## Mean nearest-neighbour distance and surface energy of films that contain aluminium

The table below lists 11 films that contain aluminium. For each crystal it gives the mean nearest-neighbour distance and surface energy. All values were calculated with PET-OMat-S in UPET 0.3.1.

| crystal | crystal structure | film | mean nearest-neighbour distance (Å) | surface energy (J/m²) |
|---|---|---|---|---|
| ScAlN2(11-20) | R-3m | 4.5 Å | 2.0249 | 2.764 |
| NbCrAlC(11-20) | P-6m2 | 7.4 Å | 2.1766 | 2.352 |
| Al4SbAsP2(11-20) | R3m | 10.1 Å | 2.4134 | 0.625 |
| AlCo2Cu2(001) | I4/mmm | 14.6 Å | 2.4561 | 1.611 |
| AlGa2As3(100) | Imm2 | 10.2 Å | 2.4698 | 0.612 |
| Al2Ga3Sb2As3(11-20) | R3m | 4.1 Å | 2.4764 | 0.417 |
| Al3Pt2(10-10) | P-3m1 | 11.0 Å | 2.4995 | 1.781 |
| AlInAs2(11-20) | R3m | 8.4 Å | 2.5140 | 0.519 |
| Al3Ru2(001) | I4/mmm | 21.4 Å | 2.5497 | 1.160 |
| MnAl(101) | P4/mmm | 8.5 Å | 2.5983 | 1.661 |
| TiAl3(100) | I4/mmm | 9.5 Å | 2.7041 | 1.708 |

- The surface energy does not rise or fall in any clear way with the mean nearest-neighbour distance. For these crystals, the two seem unrelated.
- The mean nearest-neighbour distance hardly differs between AlCo2Cu2(001) (2.4561 Å) and AlGa2As3(100) (2.4698 Å). The surface energy differs clearly: 1.611 J/m² for AlCo2Cu2(001), 0.612 J/m² for AlGa2As3(100).
- Let us start with the mean nearest-neighbour distance. TiAl3(100) has the largest mean nearest-neighbour distance in the table, at 2.7041 Å. ScAlN2(11-20) has the smallest, at 2.0249 Å.